### Crystals that contain sulfur: band gap and maximum atomic spin moment

For 6 crystals that contain sulfur, the band gap and maximum atomic spin moment were computed at the HSE06 level with VASP. The table gives the results. Before these calculations, all structures were relaxed with a different method, PBE. The mean atomic mass column is computed from the chemical formula alone.

\begin{tabular}{lrrrr}
\hline
crystal & structure & mean atomic mass (u) & band gap (eV) & max. spin moment of an atom (μB) \\
\hline
Cd3CoS4 & Amm2 & 66 & 2.25 & 2.60 \\
NdHS & P4/nmm & 59 & 0.45 & 2.85 \\
VIn2CS & P-6m2 & 65 & 0.00 & 1.48 \\
NdS & rock salt & 88 & 0.00 & 2.94 \\
Mn3S4 & Fd-3m & 42 & 0.00 & 4.38 \\
MnZnSeS & P3m1 & 58 & 1.72 & 4.52 \\
\hline
\end{tabular}

Knowing the mean atomic mass of a crystal here says little about its band gap. With mean atomic masses of 66 u and 65 u, Cd3CoS4 and VIn2CS are close in mean atomic mass. Their band gaps differ clearly, at 2.25 eV and 0.00 eV.